# Mean nearest-neighbour distance and density of states near the Fermi level in a set of crystals that contain selenium

The table gives calculated mean nearest-neighbour distance and density of states near the Fermi level for 14 crystals that contain selenium. The calculations were done in VASP at the PBE+D3(BJ) level.

```
crystal    structure  mean nearest-neighbour distance (Å)  DOS within 0.2 eV of the Fermi level (states/eV per atom)
TaWTe3Se        P3m1                               2.6982                                                       0.67
Al4Te3Se3       P2/m                               2.5725                                                       0.18
TaWSe4         P-6m2                               2.5650                                                       0.43
Hf2Te2SeS         Pm                               2.6670                                                       0.20
GaSe       NiAs type                               2.7455                                                       0.29
RhSe2      CdI2 type                               2.4804                                                       0.60
TaNbSe2S2       C2/m                               2.5079                                                       0.51
Fe4Te3Se        Amm2                               2.4711                                                       0.66
WSnSe2S2        P3m1                               2.5519                                                       0.24
VWTe2Se2        P3m1                               2.5744                                                       0.27
WSnTe3Se        P3m1                               2.9285                                                       0.36
Sc2Bi2Se3       R-3m                               2.7662                                                       1.02
In2HSe2I        Pmm2                               2.5114                                                       0.52
HfMoTeSe3       P3m1                               2.6348                                                       0.40
```

WSnTe3Se comes out with the largest mean nearest-neighbour distance in the table, 2.9285 Å, while Fe4Te3Se has the smallest, 2.4711 Å. Knowing the mean nearest-neighbour distance of a crystal in this table does not tell us much about its density of states near the Fermi level.